Below, 9 point defects in crystals that contain hafnium are listed together with their maximum atomic spin moment and maximum gap near the Fermi level, which were obtained from PBEsol calculations in CP2K.

| crystal | crystal structure | defect | max. spin moment of an atom (μB) | max. gap near the Fermi level (eV) |
|---|---|---|---|---|
| HfO2 | P4_2/nmc | Hf vacancy, cell of 47 atoms | 0.7 | 3.84 |
| Li2HfMoO6 | R3 | F interstitial, cell of 41 atoms | 0.5 | 1.02 |
| ZrHfO4 | P-4m2 | Zr vacancy, cell of 23 atoms | 0.7 | 2.97 |
| Zr3HfO8 | Amm2 | 12.5% N | 0.8 | 1.59 |
| HfSiO4 | Cmmm | Si vacancy, cell of 23 atoms | 1.1 | 2.57 |
| Ba2HfTiO6 | Fm-3m | Ba vacancy, cell of 39 atoms | 0.0 | 2.57 |
| HfWO5 | Pmc2_1 | 5% P | 1.0 | 1.10 |
| Ba2SrHfTi2O9 | P3m1 | Sr interstitial, cell of 31 atoms | 0.0 | 2.29 |
| ZrHf3O8 | Amm2 | La-doped, cell of 24 atoms | 0.5 | 3.89 |

The values show no evident connection between the maximum atomic spin moment and the maximum gap near the Fermi level. The largest maximum gap near the Fermi level in the table is found for La-doped ZrHf3O8 (3.89 eV), the smallest for the F interstitial in Li2HfMoO6 (1.02 eV).